The table below lists maximum zone-centre phonon frequency without LO shift and minimum optical phonon frequency for 8 crystals of space group Pmma. All values were calculated with PET-OMat-S in UPET.

| crystal | max. phonon at Γ, no LO shift (cm⁻¹) | min. optical phonon at Γ (cm⁻¹) |
|---|---|---|
| WMoO6 | 992.88 | -280.5 |
| TaNbC2 | 650.53 | 26.8 |
| WSiO5 | 813.03 | -90.0 |
| LiZnFe2As2 | 383.23 | 98.0 |
| NiW | 244.11 | 57.1 |
| CuAuSn2 | 191.25 | 31.8 |
| CrSeO6 | 1015.18 | -466.5 |
| WMoN2 | 602.85 | -79.1 |

Maximum zone-centre phonon frequency without LO shift and minimum optical phonon frequency mostly move in opposite directions. Where the maximum zone-centre phonon frequency without LO shift is higher, the minimum optical phonon frequency is usually lower. Compare LiZnFe2As2 with CuAuSn2. LiZnFe2As2 has the higher maximum zone-centre phonon frequency without LO shift of the two, 383.23 cm⁻¹ against 191.25 cm⁻¹. Its minimum optical phonon frequency is still higher, 98.0 cm⁻¹ against 31.8 cm⁻¹. For the 3 crystals that contain oxygen, I get a mean minimum optical phonon frequency of -279.0 cm⁻¹. The remaining ones give 26.9 cm⁻¹. In the phonon table, a negative frequency stands for an imaginary one. An imaginary frequency means that the structure is not stable in this form.